Calculated values of the work function, surface energy and mean nearest-neighbour distance for 16 films with (001) faces are summarized below. The calculations used PBEsol as implemented in the unnamed plane-wave code.

```
crystal	crystal structure	film	work function (eV)	surface energy (J/m²)	mean nearest-neighbour distance (Å)
WO2(001)	rutile	5.3 Å	3.8	1.5	1.90
AlAg8(001)	I4/mmm	4.1 Å	4.5	1.2	2.75
Pd(001)	fcc	9.7 Å	5.2	1.9	2.72
Ir(001)	fcc	7.7 Å	5.7	3.3	2.64
Al3Ru2(001)	I4/mmm	14.3 Å	3.3	1.4	2.52
CoB(001)	Pnma	5.8 Å	5.2	3.6	1.88
LaSb(001)	rock salt	13.1 Å	3.9	0.6	3.19
Co2Cu(001)	P2/m	12.1 Å	5.1	2.0	2.40
CoPdSi2(001)	P2_1	13.8 Å	4.9	1.5	2.33
LiAlSi(001)	P4/nmm	6.6 Å	3.2	0.4	2.67
HfN(001)	rock salt	4.5 Å	2.9	1.7	2.22
Te11Se(001)	C2	17.7 Å	4.8	0.5	2.87
In5Ag2(001)	C2/m	7.1 Å	4.2	0.5	2.92
CrB(001)	Cmcm	5.8 Å	4.9	4.3	1.93
YSe(001)	rock salt	11.4 Å	2.9	0.5	2.85
Fe2Ni(001)	I4/mmm	5.5 Å	4.9	3.0	2.44
```

The mean nearest-neighbour distance and the surface energy broadly move in opposite directions: a larger mean nearest-neighbour distance usually goes with a lower surface energy. Compared with WO2(001), Ir(001) has a larger mean nearest-neighbour distance (2.64 Å versus 1.90 Å) but a surface energy that is higher (3.3 J/m² versus 1.5 J/m²), contrary to the general tendency. The mean nearest-neighbour distance hardly distinguishes WO2(001) from CoB(001), with 1.90 Å and 1.88 Å. Their surface energies, however, are 1.5 J/m² and 3.6 J/m².